We start from a table of 8 crystals that contain nitrogen. The columns give the elastic constant C11, elastic constant C44 and mean nearest-neighbour distance, which were obtained from LDA calculations run in the unnamed code. The mean atomic mass listed here follows from the formula and does not depend on the calculations.

| crystal | structure | C11 (GPa) | C44 (GPa) | mean nearest-neighbour distance (Å) | mean atomic mass (u) |
|---|---|---|---|---|---|
| YGa3N4 | Pm-3m | 287 | 144.3 | 2.2093 | 44.3 |
| YIn3N4 | Pm-3m | 315 | 120.0 | 2.3358 | 61.2 |
| TiSi5N8 | I-4 | 322 | 153.5 | 1.7412 | 21.5 |
| Sc3InN4 | Pm-3m | 403 | 155.0 | 2.2394 | 38.2 |
| YAl3N4 | Pm-3m | 408 | 202.5 | 2.1601 | 28.2 |
| ScTiN2 | P4/mmm | 526 | 193.4 | 2.1425 | 30.2 |
| Sc3TiN4 | Pm-3m | 528 | 186.0 | 2.1771 | 29.8 |
| Ta2NbN3 | R32 | 674 | 259.8 | 2.1975 | 82.8 |

The highest elastic constant C11 in the table belongs to Ta2NbN3 (674 GPa). The lowest belongs to YGa3N4 (287 GPa). Comparing the columns, crystals with a higher elastic constant C44 mostly have a higher elastic constant C11 as well. A departure from this is found for YAl3N4 and Sc3TiN4. Although the elastic constant C44 of YAl3N4 is higher (202.5 GPa versus 186.0 GPa), its elastic constant C11 is lower (408 GPa versus 528 GPa). Splitting the table helps here. The 3 crystals that contain yttrium average 337 GPa in elastic constant C11, while the rest average 491 GPa.